**Calculated band gap, surface energy and electron affinity for films that contain sulfur**

The band gap, surface energy and electron affinity shown here for 11 films that contain sulfur were obtained by calculation, with r2SCAN+rVV10 as the method and the unnamed code as the program.

| crystal | crystal structure | film | band gap (eV) | surface energy (J/m²) | electron affinity (eV) |
|---|---|---|---|---|---|
| Pb3SeS2(010) | Immm | 6.0 Å | 1.9 | 0.269 | 2.691 |
| KCSN(010) | Pbcm | 13.1 Å | 4.6 | 0.303 | 1.621 |
| PbS(001) | rock salt | 12.1 Å | 1.7 | 0.319 | 2.941 |
| InTlS2(100) | I4/mcm | 15.5 Å | 1.3 | 0.349 | 4.704 |
| Pb7SeS6(110) | C2/m | 8.3 Å | 1.4 | 0.519 | 3.513 |
| InAgS2(010) | Pna2_1 | 8.2 Å | 1.6 | 0.531 | 4.484 |
| ZnS(11-20) | wurtzite | 3.8 Å | 3.6 | 0.542 | 2.947 |
| Li3PS4(100) | I-42m | 11.1 Å | 2.6 | 0.627 | 3.352 |
| CuSbS2(100) | Pnma | 15.0 Å | 0.3 | 0.632 | 4.841 |
| CdSO4(100) | Pmn2_1 | 13.0 Å | 3.6 | 0.637 | 4.308 |
| Bi2SO2(100) | Pnnm | 7.6 Å | 2.0 | 0.736 | 3.140 |

No crystal in the table exceeds CuSbS2(100) in electron affinity, which reaches 4.841 eV there, and none falls below KCSN(010), at 1.621 eV. The electron affinity and the band gap tend to run against each other. Where the electron affinity is larger, the band gap is mostly smaller. One exception is CdSO4(100) compared with PbS(001). Although the electron affinity of CdSO4(100) is larger, at 4.308 eV against 2.941 eV, its band gap of 3.6 eV is larger than the 1.7 eV of PbS(001).